Here are 10 films that contain scandium. The columns show density of states near the Fermi level and surface energy. These are calculated values. The method is PBE, and the program is VASP.

| crystal | crystal structure | film | DOS within 0.2 eV of the Fermi level (states/eV per atom) | surface energy (J/m²) |
|---|---|---|---|---|
| ScAuGe(100) | P4/nmm | 4.8 Å | 0.652 | 0.65 |
| ScTaRu2Si2(100) | Pmn2_1 | 6.0 Å | 0.698 | 2.33 |
| ScTaCo2(110) | P4/mmm | 8.7 Å | 0.694 | 1.65 |
| Sc2Al(11-20) | P6_3/mmc | 9.8 Å | 1.248 | 1.26 |
| ScZn2(001) | I4_1/amd | 11.8 Å | 0.772 | 0.89 |
| ScP(001) | rock salt | 8.0 Å | 0.113 | 0.75 |
| Sc2VN3(10-10) | P-3m1 | 13.3 Å | 0.412 | 2.29 |
| ScCu(110) | CsCl type | 13.8 Å | 0.892 | 1.26 |
| La3ScIn2(10-10) | P-3m1 | 14.4 Å | 1.290 | 0.86 |
| ScMnAu4(010) | C2/m | 7.2 Å | 0.552 | 1.32 |

Sort the crystals by density of states near the Fermi level. The surface energy then shows no clear order.